Table of outward shift of the neighbours and maximum shift of a host atom for indium vacancies

The table lists the outward shift of the neighbours and maximum shift of a host atom of 8 indium vacancies, calculated with r2SCAN+D3(BJ) in the unnamed code.

| crystal | crystal structure | defect | mean outward shift of neighbours (Å) | max. shift of a host atom (Å) |
|---|---|---|---|---|
| GaIn3Se3S | P3m1 | In vacancy (next to 1 In and 3 Se), cell of 31 atoms | 0.058 | 1.3 |
| ZrTiInN | P-6m2 | In vacancy (next to 6 In and 6 Ti), cell of 31 atoms | -0.009 | 0.1 |
| In8TeSe6S | P3m1 | In vacancy (site 4 of 8), cell of 47 atoms | -0.736 | 2.1 |
| In6Se5S | Cm | In vacancy (site 2 of 6), cell of 35 atoms | -0.755 | 1.4 |
| AlIn5N6 | P3m1 | In vacancy (site 1 of 5), cell of 35 atoms | 0.178 | 0.2 |
| In4AsP3 | P3m1 | In vacancy (site 4 of 4), cell of 31 atoms | -0.213 | 0.4 |
| In2SnTe | I-42d | In vacancy, cell of 31 atoms | -0.352 | 0.8 |
| GaInP2 | R-3m | In vacancy, cell of 27 atoms | 0.095 | 0.1 |

Across the table, a larger outward shift of the neighbours generally occurs with a smaller maximum shift of a host atom. The In vacancy in GaIn3Se3S runs against this trend: its outward shift of the neighbours is larger than that of the In vacancy in In4AsP3 (0.058 Å against -0.213 Å), yet its maximum shift of a host atom is larger (1.3 Å against 0.4 Å). The In vacancy in In6Se5S sits at the bottom of the outward shift of the neighbours range with -0.755 Å, and the In vacancy in AlIn5N6 at the top with 0.178 Å.